The volume per atom and density of crystals of space group Pm-3m

For 8 crystals of space group Pm-3m, the volume per atom and density were calculated with r2SCAN, using VASP 6.6.1, and are collected in the table below. The mean atomic mass in the table is fixed by the formula of each crystal, so no calculation is needed for it.

| crystal | volume per atom (Å³) | density (g/cm³) | mean atomic mass (u) |
|---|---|---|---|
| Hf | 24.2 | 12.26 | 178 |
| Ca | 43.3 | 1.54 | 40 |
| La | 36.0 | 6.41 | 139 |
| K3SBr | 42.2 | 1.80 | 46 |
| Be | 10.2 | 1.46 | 9 |
| Sc3ReBi | 28.6 | 6.16 | 106 |
| B6As | 10.3 | 3.22 | 20 |
| B | 6.7 | 2.68 | 11 |

The mean atomic mass mostly follows the density: crystals with a higher density generally show a higher mean atomic mass. Not every pair follows the tendency. B6As has the higher density (3.22 g/cm³, compared with 1.80 g/cm³ for K3SBr), yet its mean atomic mass is lower (20 u, compared with 46 u). The atoms of K3SBr weigh more on average than those of B6As, yet K3SBr is less dense. The reason is the volume per atom, which is 42.2 Å³ for K3SBr and 10.3 Å³ for B6As. Another case is B against Ca. With 2.68 g/cm³, B has a higher density than Ca, which has 1.54 g/cm³. Even so, the mean atomic mass of B, 11 u, is lower than that of Ca, 40 u. Density is mean atomic mass over volume per atom. The mean atomic mass of Ca is higher than that of B, but its volume per atom of 43.3 Å³, against 6.7 Å³, is large enough to make Ca the less dense crystal. The highest density belongs to Hf, at 12.26 g/cm³. The lowest density belongs to Be, at 1.46 g/cm³.